## Computed formation energy and lattice parameter a for crystals of space group Pmc2_1 that contain copper

I calculated the formation energy and lattice parameter a of 9 crystals of space group Pmc2_1 that contain copper with PBE in VASP, and the table below lists the results.

| crystal | formation energy (eV/atom) | a (Å) |
|---|---|---|
| TaNbCu2S6 | -0.76 | 3.519 |
| ZnCuS2 | -0.43 | 3.727 |
| Cu2IBr | -0.28 | 4.189 |
| Fe3CuSbP | 0.04 | 3.663 |
| Cu2ICl | -0.31 | 4.106 |
| ZnCuO2 | -0.87 | 3.242 |
| ZnCuTe2 | -0.21 | 4.207 |
| ZnCuSe2 | -0.37 | 3.923 |
| Al2CoCu | -0.32 | 4.057 |

Fe3CuSbP has the highest formation energy in the table (0.04 eV/atom), and ZnCuO2 has the lowest formation energy (-0.87 eV/atom). Where the lattice parameter a is larger, the formation energy is usually higher too. The rule is not strict. One exception is Cu2ICl: its lattice parameter a is larger than that of Fe3CuSbP (4.106 Å against 3.663 Å), yet its formation energy is lower (-0.31 eV/atom against 0.04 eV/atom). In ZnCuO2 -0.87 eV/atom, ZnCuS2 -0.43 eV/atom, ZnCuSe2 -0.37 eV/atom, ZnCuTe2 -0.21 eV/atom, where only one element changes down a group, the formation energy increases every time.